We calculate the minimum direct gaps of 11 crystals of space group Cm with r2SCAN+rVV10, using VASP 6.6.1, and collect the results in the table below. Before these calculations, another method, PBEsol, relaxed the structures. The column with the mean atomic mass follows from the formula and does not depend on the calculations.

| crystal | mean atomic mass (u) | minimum direct gap (eV) |
|---|---|---|
| ScGaB2N4 | 24 | 2.5 |
| Al3InO6 | 29 | 4.0 |
| Al3Ga2InP6 | 43 | 2.1 |
| Ga3InN4 | 48 | 1.3 |
| SiGe | 50 | 1.0 |
| Ta3VO10 | 54 | 1.1 |
| Al4SbAs3 | 57 | 1.4 |
| Al2GaIn3As3P3 | 65 | 1.5 |
| Al2Ga3Sb3P2 | 69 | 0.7 |
| Cd5HgSe3S3 | 91 | 0.9 |
| Pb4TeSe2S | 143 | 0.7 |

Split the table into the 4 crystals that contain indium and the rest. The mean minimum direct gap is 2.2 eV in the first group and 1.2 eV in the second. Sort the table by minimum direct gap, and the mean atomic mass mostly decreases along it. Al2GaIn3As3P3 and SiGe go against the tendency. The minimum direct gap of Al2GaIn3As3P3 is larger (1.5 eV, compared with 1.0 eV), and still its mean atomic mass is higher: 65 u compared with 50 u.